Density, maximum zone-centre phonon frequency without LO shift, minimum optical phonon frequency and mean nearest-neighbour distance of crystals of space group Pnnm

For 14 crystals of space group Pnnm, we calculated the density, maximum zone-centre phonon frequency without LO shift, minimum optical phonon frequency and mean nearest-neighbour distance. The calculations used PET-MAD-S 1.6 and were carried out in UPET 0.3.1.

| crystal | density (g/cm³) | max. phonon at Γ, no LO shift (cm⁻¹) | min. optical phonon at Γ (cm⁻¹) | mean nearest-neighbour distance (Å) |
|---|---|---|---|---|
| RuBi2 | 11.960 | 208.80 | 67.14 | 2.72 |
| CuAuSn2 | 9.911 | 213.26 | 31.38 | 2.68 |
| OsSb2 | 10.998 | 227.16 | 94.58 | 2.66 |
| RuTe2 | 8.543 | 223.21 | 104.62 | 2.63 |
| NiSb2 | 7.895 | 237.61 | 83.70 | 2.55 |
| OsSe2 | 10.374 | 317.73 | 119.00 | 2.46 |
| OsAs2 | 10.926 | 319.54 | 126.73 | 2.46 |
| Bi2SO2 | 8.934 | 536.24 | 15.39 | 2.39 |
| ZrMoN2 | 7.961 | 582.09 | 63.41 | 2.24 |
| HfMoN2 | 11.409 | 623.81 | 69.16 | 2.23 |
| TaMoN2 | 12.150 | 560.93 | -185.56 | 2.21 |
| NbMoN2 | 8.640 | 580.45 | -206.54 | 2.20 |
| WMoN2 | 12.802 | 632.31 | -233.16 | 2.17 |
| RuMoN2 | 9.479 | 600.44 | -157.19 | 2.14 |

In most cases, the crystals with the higher maximum zone-centre phonon frequency without LO shift show the smaller mean nearest-neighbour distance. Compare ZrMoN2 with TaMoN2. The maximum zone-centre phonon frequency without LO shift is 582.09 cm⁻¹ for ZrMoN2 and 560.93 cm⁻¹ for TaMoN2. The mean nearest-neighbour distance is 2.24 Å for ZrMoN2 and 2.21 Å for TaMoN2. So ZrMoN2 has the higher maximum zone-centre phonon frequency without LO shift but the larger mean nearest-neighbour distance. The mean nearest-neighbour distance is largest for RuBi2 (2.72 Å) and smallest for RuMoN2 (2.14 Å). Some frequencies in the table carry a minus sign. This is the usual way to write an imaginary frequency, and it shows that the structure is not stable as given.